Niobium-doped crystals compared by change in volume per atom, distance to the site's neighbours and gap between filled and empty levels

For 10 niobium-doped crystals we give the change in volume per atom, distance to the site's neighbours and gap between filled and empty levels. All values were computed with PBE using Quantum ESPRESSO.

```
crystal,crystal structure,defect,change in volume (%),mean distance to neighbours (Å),gap between filled and empty levels (eV)
Zr2HfSiO8,Cmmm,"Nb-doped, cell of 48 atoms",-0.35,2.08,0.7
TaNO,P2_1/c,"Nb-doped, cell of 24 atoms",-0.02,2.11,1.9
LuScTa2O8,P2,"Nb-doped, cell of 24 atoms",-0.01,2.02,3.8
LiTaO3,R3c,"Nb-doped, cell of 40 atoms",0.04,2.01,3.6
Zr3HfO8,I-42m,"Nb-doped, cell of 24 atoms",0.08,2.01,0.3
ZnWO4,P2/c,"Nb-doped, cell of 24 atoms",0.39,2.03,0.0
TiSiC2,R3m,"Nb-doped, cell of 28 atoms",0.73,2.05,0.0
ZrTi3O8,C222,"Nb-doped, cell of 36 atoms",1.17,1.99,0.0
ZrTiO4,Pmn2_1,"Nb-doped, cell of 24 atoms",1.72,1.96,0.0
TiGeO4,P-42_1m,"Nb-doped, cell of 24 atoms",1.99,2.01,0.0
```

Crystals with a larger gap between filled and empty levels mostly have a smaller change in volume per atom. Nb-doped LuScTa2O8 and Nb-doped Zr2HfSiO8 go against this: Nb-doped LuScTa2O8 has the larger gap between filled and empty levels (3.8 eV against 0.7 eV), yet its change in volume per atom is larger (−0.01 % against −0.35 %).